Density, lattice parameter a and formation energy in a set of crystals of space group P3m1 that contain carbon

For 9 crystals of space group P3m1 that contain carbon, the density, lattice parameter a and formation energy were calculated with vdW-DF-cx, using SIESTA 5.4.2, and the results are collected in the following table.

```
crystal      density (g/cm³)  a (Å)  formation energy (eV/atom)
Ti3Al2W3C4             9.059  3.003                      -0.594
NbSi3Ge2C2             4.884  3.067                       0.148
ZrSi3Ge2C2             4.682  3.106                       0.051
Hf3Al2W3C4            12.278  3.118                      -0.531
Si3Ge2PbC2             5.756  3.123                       0.205
Zr3Al2W3C4             9.394  3.140                      -0.506
ZrHfCN                10.029  3.201                      -1.486
Mo3Sn2Pb2C3            8.399  3.398                       0.480
ScInCS                 4.070  3.855                      -0.405
```

In this table, the lattice parameter a and the formation energy show no clear relation. Along Ti3Al2W3C4 3.003 Å, Zr3Al2W3C4 3.140 Å, Hf3Al2W3C4 3.118 Å, where one element descends its group, the lattice parameter a does not move steadily up or down. The lattice parameter a is largest for ScInCS, at 3.855 Å, and smallest for Ti3Al2W3C4, at 3.003 Å.